For 9 films with (11-20) faces, the table gives the ionisation energy, minimum direct gap and electron affinity as calculated with vdW-DF in SIESTA. The geometries used here were relaxed with PBEsol beforehand.

| crystal | crystal structure | film | ionisation energy (eV) | minimum direct gap (eV) | electron affinity (eV) |
|---|---|---|---|---|---|
| AlGaO3(11-20) | R3c | 9.8 Å | 7.19 | 2.3 | 4.856 |
| ZnGeO3(11-20) | R-3 | 5.0 Å | 7.05 | 2.2 | 4.818 |
| InGaZnO4(11-20) | R3m | 6.6 Å | 6.47 | 1.8 | 4.716 |
| GaAlP2(11-20) | – | 8 Å, P at the surface | 5.63 | 1.8 | 4.183 |
| AlInO3(11-20) | R3c | 5.2 Å | 6.51 | 1.7 | 4.796 |
| B2PN(11-20) | R3m | 5.8 Å | 5.51 | 1.3 | 4.223 |
| NaInSe2(11-20) | R-3m | 6.0 Å | 4.62 | 0.9 | 3.685 |
| K4PdPt(11-20) | R-3m | 8.0 Å | 2.52 | 0.7 | 1.829 |
| AlGaSbP(11-20) | – | 8 Å, Sb at the surface | 4.13 | 0.6 | 3.876 |

In most cases, a crystal with a larger electron affinity also has a higher ionisation energy. B2PN(11-20) and GaAlP2(11-20) are an exception. With 4.223 eV against 4.183 eV, B2PN(11-20) has the larger electron affinity, yet its ionisation energy of 5.51 eV is lower than the 5.63 eV of GaAlP2(11-20). At 7.19 eV, the ionisation energy of AlGaO3(11-20) is the highest in the table. At 2.52 eV, that of K4PdPt(11-20) is the lowest. Mean ionisation energy: 6.80 eV for the 4 crystals that contain oxygen, 4.48 eV for the others.